Calculated electron affinity, band gap and ionisation energy are given for 10 films with (11-20) faces. The calculations were done with PBEsol in Quantum ESPRESSO.

| crystal | crystal structure | film | electron affinity (eV) | band gap (eV) | ionisation energy (eV) |
|---|---|---|---|---|---|
| Sc2O3(11-20) | R3m | 5.1 Å | 2.177 | 3.5 | 5.678 |
| SiC(11-20) | wurtzite | 7.7 Å, H-capped | 2.256 | 2.9 | 5.159 |
| ScAlO3(11-20) | R3m | 11.2 Å | 2.475 | 3.9 | 6.366 |
| Ge(11-20) | P6_3/mmc | 6.0 Å, H-capped | 3.075 | 1.9 | 4.954 |
| BaTiNi2Sb2(11-20) | R3m | 4.3 Å | 3.168 | 0.4 | 3.548 |
| Zn2SeS(11-20) | P3m1 | 3.9 Å | 3.194 | 3.0 | 6.148 |
| Al2PN(11-20) | R3m | 3.4 Å | 3.284 | 2.6 | 5.927 |
| InCuO2(11-20) | P6_3/mmc | 5.0 Å | 4.281 | 0.3 | 4.616 |
| Hg5Se2S3(11-20) | R3m | 6.4 Å | 4.581 | 1.0 | 5.614 |
| CdO(11-20) | wurtzite | 9.1 Å | 5.363 | 0.6 | 5.920 |

When the crystals are compared, a larger band gap is usually matched by a smaller electron affinity. Against this tendency, the electron affinity of Zn2SeS(11-20) (3.194 eV) is larger than that of Ge(11-20) (3.075 eV), although Zn2SeS(11-20) has a larger band gap (3.0 eV against 1.9 eV). The tendency is likewise broken by Al2PN(11-20) and BaTiNi2Sb2(11-20). For Al2PN(11-20), a band gap of 2.6 eV is obtained. For BaTiNi2Sb2(11-20), 0.4 eV is obtained. So Al2PN(11-20) has the larger band gap. Its electron affinity of 3.284 eV is still larger than that of BaTiNi2Sb2(11-20) (3.168 eV). The electron affinity ranges from 2.177 eV for Sc2O3(11-20) to 5.363 eV for CdO(11-20).